This section collects lattice parameter a and density for 6 crystals of space group P-6. All values are my own MACE-MPA-0+D3(BJ) results from MACE.

| crystal | a (Å) | density (g/cm³) |
|---|---|---|
| Ti3Pt3Si2Ge | 6.4176 | 10.82 |
| Si3Pb3N8 | 8.4179 | 7.05 |
| Hf3Si3N8 | 8.2237 | 6.61 |
| Ca3Ag3AsP2 | 7.0338 | 5.41 |
| Si3Ge3N8 | 7.8242 | 4.32 |
| Zr3Si3N8 | 8.1703 | 4.25 |

The lattice parameter a is largest for Si3Pb3N8 and smallest for Ti3Pt3Si2Ge. There is no evident tendency linking density and lattice parameter a among these entries.